The volume per atom, elastic constant C12 and basal-plane phonon-limited resistivity at 300 K given below for 9 crystals of space group P4/mmm were obtained from PBEsol calculations performed with the unnamed code.

| crystal | volume per atom (Å³) | C12 (GPa) | basal-plane phonon-limited resistivity at 300 K (μΩ cm) |
|---|---|---|---|
| TaCo2Cu | 11.928 | 154.7 | 10 |
| TaCo2Ir | 12.688 | 253.3 | 14 |
| Ru3WSi2 | 12.990 | 140.8 | 12 |
| TaAl2Rh | 14.972 | 155.4 | 15 |
| Ti5Al4Cu | 15.351 | 72.3 | 19 |
| TiTaW2 | 16.057 | 181.3 | 13 |
| Nb3Al5 | 16.066 | 154.9 | 39 |
| Zr2Hf2O | 17.941 | 110.4 | 18 |
| HfTiGe2 | 18.226 | 146.4 | 43 |

In most cases, a crystal whose volume per atom is larger also has a basal-plane phonon-limited resistivity at 300 K that is higher. The trend does not hold for TiTaW2 and TaAl2Rh. The volume per atom is larger for TiTaW2 (16.057 Å³) than for TaAl2Rh (14.972 Å³), but the basal-plane phonon-limited resistivity at 300 K of TiTaW2, 13 μΩ cm, is lower than the 15 μΩ cm of TaAl2Rh.